Using Quantum ESPRESSO with rev-vdW-DF2, the elastic constant C33, elastic constant C13 and band gap were calculated for 7 crystals that contain oxygen. The table below shows what came out. The mean atomic mass in the table comes from the formula of each crystal, not from the calculations.

```
crystal  structure  C33 (GPa)  C13 (GPa)  mean atomic mass (u)  band gap (eV)
ZnO       P4_2/mnm     226.55     117.64                 40.69            0.7
SnPb3O6         R3      32.67      40.72                 83.63            1.6
PdO2     CdI2 type      44.63      30.08                 46.14            0.8
ZrMo2O8      P-3m1      13.34      20.78                 37.37            3.1
Cd3H4O5      P-3m1      62.44      20.65                 35.10            0.8
AlBCO         P3m1      57.12      16.47                 16.45            1.3
Si3SnO6         R3      36.32       7.48                 29.90            1.6
```

Of all the crystals in the table, ZnO has the highest elastic constant C13, at 117.64 GPa, and Si3SnO6 has the lowest elastic constant C13, at 7.48 GPa. There is a tendency in the table: where the elastic constant C13 is higher, the mean atomic mass is usually higher as well. It is a tendency, not a strict law, so some crystals may not follow it. One exception is given by ZnO and SnPb3O6, with values of elastic constant C13 of 117.64 GPa and 40.72 GPa and values of mean atomic mass of 40.69 u and 83.63 u. Here the crystal with the higher elastic constant C13, ZnO, has the lower mean atomic mass.